The table below lists the lattice parameter a, density of states near the Fermi level and elastic constant C12 of 7 crystals of space group P3m1 that contain silicon, all calculated with PBEsol in Quantum ESPRESSO 7.5.

```
crystal,a (Å),DOS within 0.2 eV of the Fermi level (states/eV per atom),C12 (GPa)
NbMoSi,3.1935,0.65,111
ZrNbSi,3.4267,0.64,89
HfMoSi,3.2851,0.52,102
NbSi2C3,3.1493,0.50,121
TaNbSi,3.3158,0.48,123
WSi3C4,3.0847,0.25,133
MoSi3C4,3.0859,0.17,136
```

The elastic constant C12 is highest for MoSi3C4, at 136 GPa, and lowest for ZrNbSi, at 89 GPa. The elastic constant C12 and the density of states near the Fermi level tend to move in opposite directions: crystals with a higher elastic constant C12 usually have a lower density of states near the Fermi level. NbMoSi and ZrNbSi go against this. Although NbMoSi has the higher elastic constant C12 of the two (111 GPa and 89 GPa), its density of states near the Fermi level of 0.65 states/eV per atom is higher than the 0.64 states/eV per atom of ZrNbSi. If we take the 3 crystals that contain carbon, their elastic constant C12 averages 130 GPa. For the rest of the table the average is 106 GPa.